Density of states near the Fermi level and change in volume per atom of titanium-doped crystals

Using the unnamed code at the PBE level, we obtain the density of states near the Fermi level and change in volume per atom for 7 titanium-doped crystals. The table below summarizes them.

| crystal | crystal structure | defect | DOS within 0.4 eV of the Fermi level (states/eV per atom) | change in volume (%) |
|---|---|---|---|---|
| Ta3CN2 | Amm2 | Ti-doped, cell of 36 atoms | 0.262 | -0.408 |
| NbCrW2P2 | P4mm | Ti-doped, cell of 24 atoms | 0.533 | -0.442 |
| Ta2NbC3 | P-3m1 | Ti-doped, cell of 24 atoms | 0.333 | -0.746 |
| TaVC2 | P4/mmm | Ti-doped, cell of 32 atoms | 0.481 | -0.777 |
| Hf8C5 | R-3m | Ti-doped, cell of 26 atoms | 0.411 | -0.892 |
| Zr4Co7Ge6 | Im-3m | Ti-doped, cell of 34 atoms | 0.557 | -1.008 |
| Tl6BiSb5 | P-4m2 | Ti-doped, cell of 24 atoms | 0.309 | -1.536 |

Across the table, the change in volume per atom and the density of states near the Fermi level vary without a recognizable pattern. A mean change in volume per atom of -0.644 % characterizes the 3 crystals that contain tantalum, compared with -0.970 % for the others. For the change in volume per atom, Ti-doped Ta3CN2 marks the upper end of the table at -0.408 %, and Ti-doped Tl6BiSb5 marks the lower end at -1.536 %.